Formation energy and minimum optical phonon frequency across a set of crystals of space group P6_3/mmc

In the unnamed code, with r2SCAN, the formation energy and minimum optical phonon frequency were calculated for 13 crystals of space group P6_3/mmc, and the table reports the results.

| crystal | formation energy (eV/atom) | min. optical phonon at Γ (cm⁻¹) |
|---|---|---|
| Cu3Sn | 0.03 | 85.5 |
| Ni3Sb | -0.08 | 103.5 |
| MoN | -0.50 | 113.6 |
| Ir2CS | 0.71 | -327.1 |
| MoP | -0.68 | 119.3 |
| CaCuSb | -0.79 | 56.9 |
| ScTlS2 | -1.62 | 33.3 |
| CaCuAs | -0.95 | 82.3 |
| Al3Ir | -0.75 | 111.8 |
| NaAuSe | -0.64 | 27.9 |
| AlAuS2 | -0.88 | 34.9 |
| MoAs | -0.26 | 101.0 |
| WMoN2 | -0.35 | 78.9 |

At 119.3 cm⁻¹, the minimum optical phonon frequency of MoP is the highest in the set. That of Ir2CS, -327.1 cm⁻¹, is the lowest. No clear link between the minimum optical phonon frequency and the formation energy appears among these crystals. Phonon frequencies below zero in the table are imaginary frequencies written with a minus sign. They show that the structure, as given, is not stable.